The volume per atom and density of crystals that contain tellurium

For 10 crystals that contain tellurium we have calculated the volume per atom and density with HISS, using the unnamed plane-wave code, and the results are collected in the following table. The mean atomic mass in the table is not a result of the calculations. It follows directly from the formula.

```
crystal         structure  volume per atom (Å³)  mean atomic mass (u)  density (g/cm³)
MgTe            NiAs type                  26.1                 75.95              4.8
Ga2Ag2TeSe3            C2                  26.1                 89.96              5.7
CdAu2PbTeS3            Cm                  26.5                117.17              7.3
CdAg2PbTeS3            Cm                  27.1                 94.89              5.8
LuTe              WC type                  27.8                151.28              9.0
In2Ag2TeSe3            C2                  29.3                101.24              5.7
YTe               WC type                  29.3                108.25              6.1
Pb6Te3Se2S           Pmm2                  31.5                151.33              8.0
AlGa2Cd3Bi3Te3         Cm                  32.9                126.12              6.4
SnPb3Te4             C2/m                  33.7                156.34              7.7
```

Of all the crystals in the table, LuTe has the highest density, 9.0 g/cm³, and MgTe the lowest, 4.8 g/cm³. A higher density mostly goes together with a higher mean atomic mass in this table, although some crystals depart from this. LuTe is an exception: its density is higher than that of SnPb3Te4 (9.0 g/cm³ against 7.7 g/cm³), yet its mean atomic mass is lower, 151.28 u against 156.34 u. The atoms of SnPb3Te4 are heavier than those of LuTe, yet SnPb3Te4 is less dense. The explanation is that each atom takes up more room, 33.7 Å³ against 27.8 Å³, and since density is mean atomic mass over volume per atom, the volume wins.